Comparing films that contain scandium by surface energy and work function

Here are 7 films that contain scandium, each with its surface energy and work function as calculated using PBE in VASP.

```
crystal            crystal structure    film  surface energy (J/m²)  work function (eV)
ScN(110)                   rock salt   8.0 Å                  2.786                3.17
ScGa(110)                  CsCl type   4.7 Å                  1.153                3.61
ScSb3Te2Se(11-20)                R3m   4.2 Å                 -0.036                4.47
ScAg2(110)                    I4/mmm  10.1 Å                  1.059                4.01
LaScSi(100)                   I4/mmm   8.7 Å                  1.117                2.96
ScNb2VB4(010)                   Amm2   5.0 Å                  3.153                3.79
ScAu3(0001)                 P6_3/mmc   7.2 Å                  1.013                4.28
```

No crystal in the table has a work function above that of ScSb3Te2Se(11-20), which comes to 4.47 eV, and none falls below that of LaScSi(100), at 2.96 eV. Where the work function is larger, the surface energy is usually lower. The trend is not without exceptions. The work function of ScNb2VB4(010) is larger than that of LaScSi(100), 3.79 eV compared with 2.96 eV, but the surface energy of ScNb2VB4(010) is higher: 3.153 J/m² against 1.117 J/m².